Values of mean nearest-neighbour distance and formation energy for a set of crystals of four elements

The table holds calculated mean nearest-neighbour distance and formation energy. It covers 10 crystals of four elements. The calculations used PBE in CP2K. A note on the mass column. No calculation is needed for it. It comes from the chemical formula alone.

| crystal | structure | mean atomic mass (u) | mean nearest-neighbour distance (Å) | formation energy (eV/atom) |
|---|---|---|---|---|
| ZrHf2GeO8 | Pmm2 | 54 | 2.0137 | -2.896 |
| YGa4InN6 | Cm | 47 | 2.0194 | -0.554 |
| Ti2ZnCdO6 | R3 | 37 | 1.9381 | -2.301 |
| CdSnTeSe | C2 | 109 | 2.8902 | -0.355 |
| Ni2PdIrSi4 | Pm | 66 | 2.3511 | -0.519 |
| CsPbIBr2 | Pmmm | 125 | 3.2866 | -1.309 |
| TiTaAlW | F-43m | 110 | 2.7734 | -0.111 |
| Ca6SiGeO2 | Imm2 | 37 | 2.5262 | -1.474 |
| Si4SnPbC4 | Imm2 | 49 | 2.0430 | 0.299 |
| TaNbAg2O6 | R3 | 59 | 2.0257 | -1.946 |

The mean atomic mass and the mean nearest-neighbour distance tend to rise together in this table. A crystal with a higher mean atomic mass will most often have a larger mean nearest-neighbour distance. A few may break the pattern. Here is a case that breaks the rule. ZrHf2GeO8 has a mean atomic mass of 54 u, Ca6SiGeO2 one of 37 u. So the mean atomic mass is higher for ZrHf2GeO8. Its mean nearest-neighbour distance is 2.0137 Å, though, and that is smaller than 2.5262 Å for Ca6SiGeO2. In this set, CsPbIBr2 has the largest mean nearest-neighbour distance: 3.2866 Å. Ti2ZnCdO6 lies at the other end, with 1.9381 Å.